Computed elastic constant C11, mean nearest-neighbour distance and Young's modulus across crystals that contain yttrium

This page gives calculated elastic constant C11, mean nearest-neighbour distance and Young's modulus for 8 crystals that contain yttrium. The calculations were done in MACE at the MACE-MPA-0 level.

```
crystal     structure  C11 (GPa)  mean nearest-neighbour distance (Å)  Young's modulus (GPa)
Y3Zn2Pd        P4/mmm     102.30                                3.063                   82.0
YSb         rock salt     138.95                                3.110                   88.4
CaY2CrO6          R-3     230.31                                2.045                   98.6
YSc2Al2P5         R3m     164.03                                2.601                  126.2
GdY3Ni4Sb4      P-43m     183.51                                2.762                  138.6
Y2SeC            R-3m     188.78                                2.647                  165.8
LiYHf2O6       P4/mmm     313.66                                2.193                  177.6
YIn2N3          P-3m1     273.45                                2.388                  202.1
```

On the whole, the mean nearest-neighbour distance and the elastic constant C11 move in opposite directions: a larger mean nearest-neighbour distance tends to come with a lower elastic constant C11. YSb and Y3Zn2Pd do not follow this. The mean nearest-neighbour distance of YSb is larger (3.110 Å versus 3.063 Å), but its elastic constant C11 of 138.95 GPa is higher than the 102.30 GPa of Y3Zn2Pd. In terms of mean nearest-neighbour distance, CaY2CrO6 sits at the low end with 2.045 Å and YSb at the high end with 3.110 Å.